Here we compare 9 crystals with the zinc-blende structure by their shortest interatomic distance, volume per atom and width of the top valence band. All values come from calculations with PBEsol in the unnamed code.

```
crystal  shortest distance (Å)  volume per atom (Å³)  top valence band width (eV)
CdTe                     2.810                  34.2                          2.2
MgTe                     2.788                  33.4                          1.5
ZnTe                     2.627                  27.9                          2.7
CdS                      2.522                  24.7                          2.2
ZnSe                     2.439                  22.4                          2.8
AlP                      2.369                  20.5                          2.8
BiB                      2.363                  20.3                          4.3
ZnS                      2.319                  19.2                          2.9
AlN                      1.895                  10.5                          2.7
```

The order by shortest interatomic distance and the order by volume per atom agree for every crystal in the table. The shortest interatomic distance ranges from 1.895 Å for AlN to 2.810 Å for CdTe. The shortest interatomic distance grows steadily as we replace one element by the next one down its group: ZnS 2.319 Å, ZnSe 2.439 Å, ZnTe 2.627 Å.